**Maximum atomic spin moment and density of states near the Fermi level of point defects in crystals that contain nickel**

Maximum atomic spin moment and density of states near the Fermi level of 11 point defects in crystals that contain nickel, from LDA calculations in SIESTA. Geometries come from a relaxation with PBEsol.

```
crystal       crystal structure                                              defect  max. spin moment of an atom (μB)  DOS within 0.4 eV of the Fermi level (states/eV per atom)
FeNi5Pt2                 P4/mmm                                              20% Pd                             2.809                                                       1.29
FeCo2Ni                  P4/mmm                                              25% Cu                             2.558                                                       1.17
CoNiPd                    P-3m1                                            12.5% Zn                             1.724                                                       1.31
CaNi4O8                    R-3m                          Cu-doped, cell of 26 atoms                             1.003                                                       0.65
ZrNi2               cubic Laves                                              25% Fe                             0.783                                                       1.14
Ni2Pt                     P-3m1      25% Ag, −3% biaxial strain in the (0001) plane                             0.705                                                       1.22
CoNiO3                      R-3                 Ni-on-Co antisite, cell of 40 atoms                             0.692                                                       0.64
CoNiSi4                    R-3m  Co-on-Si antisite (10-fold site), cell of 24 atoms                             0.536                                                       0.37
FeNiB2                    I-4m2                                              25% Cu                             0.501                                                       0.55
Al4Co3Ni2Ru3               P2/m                                            16.7% Pd                             0.399                                                       1.03
Al4Co2NiIr               P4/mmm                          Zn-doped, cell of 32 atoms                             0.002                                                       0.46
```

Density of states near the Fermi level and maximum atomic spin moment tend to rise together in this table. Ni2Pt with 25% Ag and Cu-doped CaNi4O8 go against this. Ni2Pt with 25% Ag has the higher density of states near the Fermi level (1.22 states/eV per atom against 0.65 states/eV per atom) but a smaller maximum atomic spin moment (0.705 μB against 1.003 μB). Density of states near the Fermi level is highest for CoNiPd with 12.5% Zn (1.31 states/eV per atom) and lowest for the Co-on-Si antisite in CoNiSi4 (0.37 states/eV per atom).